## Calculated band gap and formation energy for crystals that contain potassium

Listed are 10 crystals that contain potassium with their band gap and formation energy, as calculated with PBE in GPAW.

```
crystal            band gap (eV)  formation energy (eV/atom)
K2MnPI (Ima2)               0.33                       -0.57
KHf2BiO6 (P4/mmm)           2.08                       -2.55
KLaHf2O6 (P4/mmm)           3.39                       -3.22
K2TaBiO6 (P4/mmm)           0.00                       -1.84
K2Au8GeSn3 (Fmm2)           0.00                       -0.22
K2NaCl3 (P-3m1)             4.99                       -1.94
K2SnBr6 (Fm-3m)             1.22                       -1.28
K6MnCl8 (Fm-3m)             2.73                       -1.83
KSr2AsCl2 (P-6m2)           0.57                       -1.70
K2CaZrO4 (F-43m)            1.57                       -2.28
```

The formation energy and the band gap largely run against each other: a higher formation energy usually comes with a smaller band gap. K2SnBr6 departs from this. Its formation energy is higher than that of K2TaBiO6 (-1.28 eV/atom against -1.84 eV/atom), yet its band gap is larger (1.22 eV against 0.00 eV).

K2TaBiO6 and K6MnCl8 have nearly the same formation energy (-1.84 eV/atom and -1.83 eV/atom) but clearly different band gap (0.00 eV and 2.73 eV). Of the crystals listed, K2Au8GeSn3 has the highest formation energy (-0.22 eV/atom) and KLaHf2O6 the lowest formation energy (-3.22 eV/atom).